The table below lists the maximum zone-centre phonon frequency without LO shift, elastic constant C33 and Young's modulus of 15 crystals that contain arsenic, all calculated with PBEsol in Quantum ESPRESSO.

| crystal | structure | max. phonon at Γ, no LO shift (cm⁻¹) | C33 (GPa) | Young's modulus (GPa) |
|---|---|---|---|---|
| B5As2P3 | R3m | 794.13 | 385.71 | 336.1 |
| Al4Bi3As | P-4m2 | 321.90 | 69.92 | 63.3 |
| CaNi2As2 | I4/mmm | 251.91 | 156.65 | 114.0 |
| SrZn2As2 | P-3m1 | 200.06 | 109.64 | 86.1 |
| Al2AsP | I-42d | 423.56 | 117.92 | 108.7 |
| Ga2BSbAs2 | I-4m2 | 553.90 | 129.72 | 107.7 |
| Al2SbAs | R3m | 354.84 | 120.58 | 84.5 |
| Al2GaSbAs2 | I-4m2 | 365.97 | 98.13 | 90.7 |
| Al4AsP3 | P-4m2 | 456.90 | 122.19 | 113.0 |
| Ti2AsC | R-3m | 601.41 | 220.76 | 124.4 |
| MgAs2O6 | P4_2/mnm | 821.15 | 457.53 | 273.9 |
| In2BAsP2 | I-4m2 | 577.34 | 139.74 | 86.0 |
| Al2GaBiAs2 | I-4m2 | 353.31 | 90.71 | 82.6 |
| SrCa2As2 | P-3m1 | 215.85 | 44.24 | 55.0 |
| TiVAs | P4/nmm | 319.00 | 236.00 | 190.6 |

Crystals with a higher Young's modulus mostly have a higher elastic constant C33 as well, though not in every case. This does not hold for Al2AsP and In2BAsP2, though: the Young's modulus of Al2AsP is higher (108.7 GPa compared with 86.0 GPa), yet its elastic constant C33 is lower than that of In2BAsP2 (117.92 GPa compared with 139.74 GPa). The Young's modulus runs from 55.0 GPa for SrCa2As2 up to 336.1 GPa for B5As2P3.